Mean nearest-neighbour distance and minimum direct gap for a set of sheets that contain selenium

Listed here are 11 sheets that contain selenium together with their mean nearest-neighbour distance and minimum direct gap. The calculations used rev-vdW-DF2 as implemented in Quantum ESPRESSO 7.5.

```
crystal                         form  mean nearest-neighbour distance (Å)  minimum direct gap (eV)
PtSeS                       2 layers                               2.4407                     1.00
MoTeSe       turned 180°, Te over Mo                               2.6064                     0.72
In2SeS           parallel, S over In                               2.6051                     1.10
ScSbSe3                 single layer                               2.7306                     1.42
Sc2GeTe2Se2             single layer                               2.7187                     0.65
InSe                        3 layers                               2.6938                     1.34
SnSeS                       2 layers                               2.6553                     1.11
Pd2TeSe3                single layer                               2.4750                     1.37
Mo2Se3S                     2 layers                               2.4720                     1.24
As2Se3                      2 layers                               2.5394                     0.79
Mo4Se5S3                    2 layers                               2.4602                     1.45
```

The largest mean nearest-neighbour distance in the table belongs to ScSbSe3, at 2.7306 Å, and the smallest to PtSeS, at 2.4407 Å. Across these crystals, knowing the mean nearest-neighbour distance says little about the minimum direct gap. The mean nearest-neighbour distance barely separates MoTeSe (2.6064 Å) from In2SeS (2.6051 Å), whereas the minimum direct gap does: 0.72 eV against 1.10 eV.